For each of 11 crystals of space group P3m1, the table gives the product of resistivity and mean free path and bulk modulus as calculated with r2SCAN in the unnamed plane-wave code.

\begin{tabular}{lrr}
\hline
crystal & resistivity × mean free path (×10⁻¹⁶ Ω m²) & bulk modulus (GPa) \\
\hline
CuAgIrRu & 7.303 & 205 \\
TiTaMo & 8.648 & 188 \\
AlCuAg & 9.063 & 116 \\
TiCuAg & 9.280 & 116 \\
WMoB & 10.305 & 284 \\
Hf2WCN2 & 12.301 & 287 \\
HfMoSi & 14.761 & 151 \\
Al3CoCu & 15.505 & 136 \\
Al3CoAg & 16.697 & 126 \\
TiTaMoP3 & 30.285 & 187 \\
HfWC & 57.103 & 249 \\
\hline
\end{tabular}

The bulk modulus does not follow the product of resistivity and mean free path in any clear way here. I split the table into the 3 crystals that contain tungsten and the others. The mean bulk modulus is 273 GPa in the first group and 153 GPa in the second.